Crystals of three elements: shear modulus, elastic constant C11 and elastic constant C44

In this exercise we look at 16 crystals of three elements. Their shear modulus, elastic constant C11 and elastic constant C44 were calculated with PBEsol, using the unnamed code, and are listed in the table.

| crystal | structure | shear modulus (GPa) | C11 (GPa) | C44 (GPa) |
|---|---|---|---|---|
| ZnCd3Te4 | P3m1 | 15.2 | 62.6 | 12.72 |
| InCd2N | R-3m | 26.6 | 101.8 | 26.91 |
| InAlSb2 | I-42d | 24.8 | 70.6 | 32.08 |
| Li2CdAg | F-43m | 12.8 | 51.8 | 32.18 |
| YCdPd | P-62m | 24.3 | 130.6 | 35.09 |
| TiZnN2 | P3m1 | 58.0 | 304.8 | 46.36 |
| Ni2SbAs | P-6m2 | 47.3 | 199.7 | 50.59 |
| Sc6In2O | Fm-3m | 46.5 | 127.1 | 58.17 |
| ThAl8Ni4 | I4/mmm | 87.0 | 285.6 | 74.84 |
| ZrNbN | P3m1 | 98.0 | 378.9 | 83.21 |
| V2FeMo | Heusler | 117.0 | 473.7 | 91.23 |
| VAlN2 | P-4m2 | 61.2 | 250.0 | 92.36 |
| FeCo8Ni3 | P-31m | 111.3 | 398.4 | 94.30 |
| La2Mn2O7 | Fd-3m | 89.8 | 286.4 | 102.70 |
| Sc4GaN5 | R-3m | 133.8 | 424.9 | 115.99 |
| TiTaIr2 | P4/mmm | 108.8 | 463.1 | 118.09 |

At the top of the range of shear modulus is Sc4GaN5 with 133.8 GPa. At the bottom is Li2CdAg with 12.8 GPa. In most cases, a crystal with a higher shear modulus also has a higher elastic constant C11. The tendency does not hold for InCd2N and YCdPd: InCd2N has the higher shear modulus, 26.6 GPa against 24.3 GPa, but a lower elastic constant C11, 101.8 GPa against 130.6 GPa. For the 4 crystals that contain cadmium, the shear modulus averages 19.7 GPa. The other crystals average 82.0 GPa.